This memo covers 18 point defects in crystals that contain aluminium. Their distance to the site's neighbours, change in volume per atom and density of states near the Fermi level were calculated with VASP using PBE, and the results are tabulated below.

| crystal | crystal structure | defect | mean distance to neighbours (Å) | change in volume (%) | DOS within 0.4 eV of the Fermi level (states/eV per atom) |
|---|---|---|---|---|---|
| AlGa3Sb3As | P3m1 | 16.7% Se | 2.58 | −1.87 | 0.147 |
| Hf2Al3Pd | R-3m | Co-doped, cell of 24 atoms | 2.54 | −1.31 | 0.801 |
| PrYAl4 | F-43m | 25% Ge | 2.82 | −1.06 | 1.255 |
| Hf4AlInC2 | P-6m2 | Zn-doped, cell of 32 atoms | 3.20 | −0.74 | 0.343 |
| Al6Cu2Ru | P-3m1 | Fe-doped, cell of 36 atoms | 2.48 | −0.70 | 0.424 |
| Al3NiCu | P3m1 | 25% Co | 2.55 | −0.22 | 0.241 |
| Zr2AlN | P6_3/mmc | 12.5% O | 2.30 | −0.16 | 0.396 |
| ScAl3 | P4/mmm | 4.17% Ge, −1.5% biaxial strain in the (001) plane | 2.89 | 0.31 | 0.337 |
| Al5Cu3 | Pmm2 | 20% Ga | 2.75 | 0.63 | 0.328 |
| Al2Ga4PN5 | P3m1 | 5% O | 2.03 | 0.81 | 0.081 |
| Al2NiCu | P4/mmm | 12.5% Pt | 2.61 | 0.87 | 0.263 |
| MgAl2 | Cmcm | Cd-doped, cell of 36 atoms | 3.02 | 1.02 | 0.418 |
| ZrAl3 | I4/mmm | Cd-doped, cell of 32 atoms | 2.96 | 1.16 | 0.277 |
| Al4CuRu | R-3m | 25% Zn | 2.62 | 1.17 | 0.403 |
| Al6Re | Cmcm | Sn-doped, cell of 28 atoms | 2.94 | 1.65 | 0.265 |
| AlNi | Cmmm | 12.5% Pd, −2% biaxial strain in the (110) plane | 2.56 | 1.71 | 0.411 |
| ZnAl2 | P-3m1 | 25% Ga, −3% biaxial strain in the (0001) plane | 2.86 | 2.00 | 0.358 |
| Al4Ni3Pt | P4/mmm | 8.33% Ag | 2.60 | 2.31 | 0.396 |

For density of states near the Fermi level, the extremes are PrYAl4 with 25% Ge at 1.255 states/eV per atom and Al2Ga4PN5 with 5% O at 0.081 states/eV per atom, the former being the highest and the latter the lowest in the table. No clear trend links change in volume per atom with density of states near the Fermi level across these crystals.